### Crystals of space group P3m1: band gap and effective hole mass

This table covers 9 crystals of space group P3m1. The columns give band gap and effective hole mass, calculated with rSCAN in GPAW 26.7.0. The crystal structures were relaxed beforehand with PBEsol, a different method. The mean atomic mass follows directly from the formula. It was not calculated.

```
crystal     band gap (eV)  mean atomic mass (u)  hole mass (mₑ)
Al6AsP5             1.609                 32.64            0.41
YScN2               1.578                 40.47            0.46
AlIn2N3             0.691                 49.77            0.26
BeCdSeS             2.397                 58.11            0.51
ScGaAs2             1.075                 66.13            0.24
YAlN2               2.257                 35.98            1.96
AlBPN               1.563                 20.69            0.37
Al3Ga3AsP5          1.578                 43.33            0.36
ScGaSb2             0.638                 89.55            0.18
```

- A larger effective hole mass mostly goes with a larger band gap.
- Compare YScN2 and Al6AsP5. For YScN2, the effective hole mass is 0.46 mₑ, for Al6AsP5 it is 0.41 mₑ. So the effective hole mass of YScN2 is larger. But the band gap of YScN2, 1.578 eV, is smaller than that of Al6AsP5, 1.609 eV.
- 3 crystals contain gallium. Their mean band gap is 1.097 eV. For the others it is 1.682 eV.